This table holds calculated maximum atomic spin moment and mean nearest-neighbour distance for 17 crystals that contain ruthenium. The method was PBEsol, and the program was VASP.

```
crystal        structure  max. spin moment of an atom (μB)  mean nearest-neighbour distance (Å)
V3RuO8              C2/m                             0.435                                 1.90
FeRuSb2O6             Cm                             3.669                                 1.98
RuPbO3            I4/mcm                             0.894                                 2.09
LaScRuBiO6            R3                             0.745                                 2.10
Sr4TiRuO8           Cmmm                             1.331                                 2.10
Ba4TaNbRu2O12     I4/mmm                             0.734                                 2.15
Co5Ru2Si2Ge2        P3m1                             1.233                                 2.31
Co4RuMo3              C2                             0.320                                 2.36
CoPtRu2Si4            Pm                             0.224                                 2.36
Co4Ni2Ru              Cm                             1.581                                 2.43
CoRu4Mo3              C2                             0.804                                 2.45
Co3NiRu3             R3m                             1.432                                 2.49
FeCoPdRu            Pmmm                             2.441                                 2.57
Co3Ir4Ru              P2                             1.193                                 2.59
Rh3Ru5             Im-3m                             0.489                                 2.62
RhRu           CsCl type                             0.288                                 2.62
TiNbCoRu            Imma                             1.237                                 2.64
```

The maximum atomic spin moment is largest for FeRuSb2O6 and smallest for CoPtRu2Si4. The two values are 3.669 μB and 0.224 μB. No clear trend links the mean nearest-neighbour distance to the maximum atomic spin moment here.